Table of maximum shift of a host atom and outward shift of the neighbours for point defects in crystals that contain lutetium

The table lists maximum shift of a host atom and outward shift of the neighbours for 10 point defects in crystals that contain lutetium, all calculated with PBEsol in VASP 6.6.1.

<table>
<tr><th>crystal</th><th>crystal structure</th><th>defect</th><th>max. shift of a host atom (Å)</th><th>mean outward shift of neighbours (Å)</th></tr>
<tr><td>LuNiBi</td><td>half-Heusler</td><td>Bi vacancy, cell of 23 atoms</td><td>0.1</td><td>0.105</td></tr>
<tr><td>Lu4CdNi</td><td>F-43m</td><td>Lu vacancy (next to 3 Ni), cell of 23 atoms</td><td>0.2</td><td>−0.090</td></tr>
<tr><td>LuAl2</td><td>cubic Laves</td><td>Lu vacancy, cell of 23 atoms</td><td>0.2</td><td>0.009</td></tr>
<tr><td>CsLuS2</td><td>P6_3/mmc</td><td>Lu vacancy, cell of 31 atoms</td><td>0.2</td><td>0.157</td></tr>
<tr><td>LuAlNiRe</td><td>F-43m</td><td>Lu-on-Re antisite, cell of 32 atoms</td><td>0.2</td><td>0.173</td></tr>
<tr><td>LuMg6Sc</td><td>P-6m2</td><td>Mg vacancy (site 2 of 2), cell of 23 atoms</td><td>0.2</td><td>−0.008</td></tr>
<tr><td>LuPO4</td><td>I4_1/amd</td><td>P-on-Lu antisite, cell of 36 atoms</td><td>0.3</td><td>0.008</td></tr>
<tr><td>LuNiSb</td><td>half-Heusler</td><td>Sb-on-Ni antisite, cell of 24 atoms</td><td>0.3</td><td>0.239</td></tr>
<tr><td>LiLu4AlSe8</td><td>F-43m</td><td>Se vacancy (next to 1 Al), cell of 27 atoms</td><td>0.5</td><td>−0.448</td></tr>
<tr><td>LuAl3O6</td><td>R3</td><td>Al vacancy (site 2 of 3), cell of 39 atoms</td><td>0.5</td><td>0.162</td></tr>
</table>

The largest outward shift of the neighbours in the table belongs to the Sb-on-Ni antisite in LuNiSb (0.239 Å), the smallest outward shift of the neighbours to the Se vacancy in LiLu4AlSe8 (−0.448 Å). No clear relation between maximum shift of a host atom and outward shift of the neighbours shows up in this table.